## Table of work function and net spin moment per atom for films that contain iron

Listed here are 12 films that contain iron together with their work function and net spin moment per atom, as calculated in GPAW 26.7.0 at the PBEsol level. Before these calculations, the structures had been relaxed using PBE.

```
crystal	crystal structure	film	work function (eV)	net moment per atom (μB)
LiFeF4(100)	Cmmm	9.7 Å	8.0	0.782
FePt(10-10)	R-3m	6.3 Å	5.0	1.720
FeCo(110)	–	10 Å, Fe at the surface	5.0	2.243
FeRh(110)	CsCl type	10.6 Å	4.9	2.119
Ti2FeS4(001)	C2/m	10.5 Å	4.7	0.393
FeB(001)	Pnma	6.0 Å	4.6	0.886
Mn2FeCo(110)	F-43m	4.0 Å	4.5	2.886
LiCdFe2As2(100)	–	8 Å, Cd at the surface	4.5	0.631
Ga2FeCo3As2(001)	–	9 Å, Fe at the surface	4.4	0.345
Fe3Cu2(001)	–	9 Å, Cu at the surface	4.3	1.503
Fe3Co(010)	Cmmm	4.0 Å	3.9	2.534
In3Fe2(001)	–	12 Å, Fe at the surface	3.9	0.869
```

Mn2FeCo(110) has the largest net spin moment per atom in the table, at 2.886 μB, while Ga2FeCo3As2(001) has the smallest, at 0.345 μB. Within this set, the net spin moment per atom and the work function vary largely independently of each other. The 4 crystals that contain cobalt have a mean net spin moment per atom of 2.002 μB. For the remainder the mean is 1.113 μB.